**Calculated density of states near the Fermi level, net spin moment per atom and degree of spin polarisation near the Fermi level of crystals of space group I-4m2**

VASP calculations with r2SCAN provided the density of states near the Fermi level, net spin moment per atom and degree of spin polarisation near the Fermi level of the 6 crystals of space group I-4m2 in the table. Structural relaxation preceded these calculations and was performed with PBE. The column of mean atomic mass depends only on the formula of each crystal, not on the calculations.

```
crystal    DOS within 0.2 eV of the Fermi level (states/eV per atom)  net moment per atom (μB)  mean atomic mass (u)  degree of spin polarisation (%)
BaMnCoAs2                                                      0.557                       1.0                  80.2                               15
MnFePt2                                                        0.438                       2.0                 125.2                               30
NbMnN                                                          0.417                       1.0                  54.0                               37
TiNbO4                                                         0.435                       0.1                  34.1                               80
TiTaO4                                                         0.444                       0.1                  48.8                               85
TiVO4                                                          0.546                       0.2                  27.1                              100
```

For the 3 crystals that contain oxygen, the net spin moment per atom averages 0.1 μB. The remaining crystals average 1.3 μB. Where the mean atomic mass is higher, the net spin moment per atom is mostly larger too. TiTaO4 departs from this tendency: its mean atomic mass is higher than that of TiVO4 (48.8 u against 27.1 u), yet its net spin moment per atom is smaller (0.1 μB against 0.2 μB).